**Crystals of three elements and their band gaps**

This table covers 10 crystals of three elements. It gives their band gaps, calculated with WC. The program was GPAW 26.7.0. The geometries come from an earlier relaxation with r2SCAN. Mean atomic mass comes from the chemical formula alone, not from the calculations.

\begin{tabular}{lrr}
\hline
crystal & mean atomic mass (u) & band gap (eV) \\
\hline
Na3ScF6 (Fm-3m) & 22.79 & 5.85 \\
GaHO2 (Pmn2\_1) & 25.68 & 3.31 \\
TiGeO4 (P312) & 30.75 & 3.92 \\
GeFe2O4 (spinel) & 35.47 & 0.00 \\
NaReO4 (I4\_1/a) & 45.53 & 3.53 \\
HgSO4 (Pmn2\_1) & 49.44 & 1.38 \\
NbNi6Mo (P-6m2) & 67.63 & 0.00 \\
Ca4SnBi (P4mm) & 81.33 & 0.00 \\
Ta3NbB4 (Pm-3m) & 84.87 & 0.00 \\
CuPd2Sn3 (R-3c) & 105.42 & 0.00 \\
\hline
\end{tabular}

There is a negative tendency. Where the band gap is larger, the mean atomic mass is mostly lower. Compare HgSO4 and GeFe2O4. The band gap of HgSO4 is larger: 1.38 eV against 0.00 eV. But its mean atomic mass is higher: 49.44 u against 35.47 u.